### Calculated density, band gap, volume per atom and electronic permittivity for crystals that contain sodium

Each of the 8 crystals that contain sodium in the table was calculated with PBE+D3(BJ) in Quantum ESPRESSO, and the table gives the resulting density, band gap, volume per atom and electronic permittivity.

```
crystal           density (g/cm³)  band gap (eV)  volume per atom (Å³)  electronic relative permittivity
NaI (P6_3/mmc)                3.1           3.60                 39.66                              2.86
NaI (Cmmm)                    3.8           2.47                 33.10                              3.56
NaI (rock salt)               3.9           3.78                 32.24                              3.46
NaCl (rock salt)              2.2           5.22                 21.78                              2.53
NaH (rock salt)               1.5           3.88                 13.18                              3.14
Na2MgF4 (I4/mmm)              2.7           5.87                 12.74                              1.88
NaF (rock salt)               2.8           6.26                 12.53                              1.87
NaHO (P2_1/m)                 2.2           3.37                 10.07                              2.43
```

Of all the entries, NaI (Cmmm) reaches the highest electronic permittivity and NaF the lowest, with 3.56 and 1.87 respectively. There is a general tendency for a higher electronic permittivity to go with a larger volume per atom. The tendency does not hold for NaI (rock salt) and NaI (P6_3/mmc). Although the electronic permittivity of NaI (rock salt) is higher (3.46 compared with 2.86), its volume per atom of 32.24 Å³ is smaller than the 39.66 Å³ of NaI (P6_3/mmc). Averaged over the 3 crystals that contain iodine, the electronic permittivity is 3.29, while the remaining crystals average 2.37.